Collected here are the volume per atom, density and formation energy of 14 crystals that contain bromine, as obtained from PET-MAD-S 1.6 calculations in UPET.

```
crystal               volume per atom (Å³)  density (g/cm³)  formation energy (eV/atom)
Ag2BrCl (P4/nmm)                      22.9             5.99                     -0.5884
Ag2BrF (Amm2)                         19.7             6.64                     -0.7767
Tl4Br3Cl (Cmmm)                       31.2             7.26                     -1.1110
TiZnBr6 (R-3)                         26.4             4.65                     -1.2452
CsPbI2Br (Pmmm)                       45.6             4.90                     -1.3961
Zn2CdBr4F2 (I4/mmm)                   24.5             4.52                     -1.4560
Mg2IBr3 (P-6m2)                       33.0             3.48                     -1.4731
Rb2InAgBr3Cl3 (Fmm2)                  30.6             4.01                     -1.5379
CsTlBrCl (P4mm)                       41.0             4.58                     -1.6638
Na5Br2Cl3 (C2/m)                      23.7             2.67                     -2.0191
RbBr (CsCl type)                      35.5             3.87                     -2.0751
K2PbBrF6 (Fm-3m)                      22.7             3.51                     -2.0863
Ca3AsBr3 (Pm-3m)                      29.7             3.47                     -2.1331
CaBrF (P4/nmm)                        20.2             3.80                     -3.3853
```

No clear relation between density and volume per atom appears in this table. In terms of atomic quantities, the density equals the mean atomic mass divided by the volume per atom. A factor of 1.6605 turns u per Å³ into g/cm³. TiZnBr6 and CsTlBrCl have nearly the same density, 4.65 g/cm³ and 4.58 g/cm³, but clearly different volume per atom, 26.4 Å³ and 41.0 Å³.